## Crystals of space group P3m1 that contain tin, calculated mean nearest-neighbour distance, formation energy and density

This table holds calculated mean nearest-neighbour distance, formation energy and density of 9 crystals of space group P3m1 that contain tin. Method: PBE, program: VASP. The mean atomic mass is not a calculated result. It follows from the formula.

| crystal | mean nearest-neighbour distance (Å) | formation energy (eV/atom) | density (g/cm³) | mean atomic mass (u) |
|---|---|---|---|---|
| SiGe4Sn3 | 2.5834 | 0.117 | 5.033 | 84.3 |
| AuSn2SbSe5 | 2.8126 | -0.216 | 6.690 | 105.7 |
| Si2Ge5Sn | 2.4696 | 0.063 | 4.595 | 67.3 |
| NiAuSn2 | 2.6487 | -0.224 | 10.063 | 123.3 |
| AuSn2SbS5 | 2.6528 | -0.164 | 5.367 | 79.6 |
| Ge2Sn5C3 | 2.3803 | 0.642 | 6.035 | 77.5 |
| AuSn2SbTe5 | 3.0316 | -0.132 | 7.190 | 132.7 |
| Si3Ge7Sn2 | 2.4815 | 0.083 | 4.627 | 69.2 |
| SnC | 2.2011 | 0.751 | 6.602 | 65.4 |

- The highest formation energy belongs to SnC (0.751 eV/atom), the lowest to NiAuSn2 (-0.224 eV/atom).
- The formation energy and the mean nearest-neighbour distance tend to move in opposite directions: a higher formation energy mostly comes with a smaller mean nearest-neighbour distance.
- The trend fails for AuSn2SbTe5 against NiAuSn2. Formation energy: -0.132 eV/atom and -0.224 eV/atom. Mean nearest-neighbour distance: 3.0316 Å and 2.6487 Å. So AuSn2SbTe5 has the higher formation energy, yet its mean nearest-neighbour distance is larger.